Below you'll find 12 crystals of two elements with their minimum direct gaps. These are calculated values. The method was G0W0@PBEsol, run in VASP 6.6.1. Before these calculations, the structures were relaxed with PBEsol. The mean atomic mass column comes straight from the formula, not from any calculation.

```
crystal  structure  minimum direct gap (eV)  mean atomic mass (u)
GaP       wurtzite                     2.13                    50
Y2Se3        P-3m1                     2.52                    83
BaO      NiAs type                     3.72                    77
SrSe     rock salt                     4.06                    83
RbI      CsCl type                     5.76                   106
PbF2      fluorite                     6.58                    82
NaBr     rock salt                     6.68                    51
LiBr     rock salt                     7.36                    43
LiBr      wurtzite                     7.48                    43
RbCl     rock salt                     7.81                    60
SiO2        P6_422                     8.87                    20
AlF3     ReO3 type                    13.16                    21
```

Crystals with a higher mean atomic mass mostly have a smaller minimum direct gap. It is a tendency, not a strict rule. RbI is one case that doesn't fit. Its mean atomic mass of 106 u is higher than the 50 u of GaP. Its minimum direct gap of 5.76 eV is larger than the 2.13 eV of GaP. The minimum direct gap of AlF3 is the largest here, 13.16 eV. The minimum direct gap of GaP is the smallest, 2.13 eV.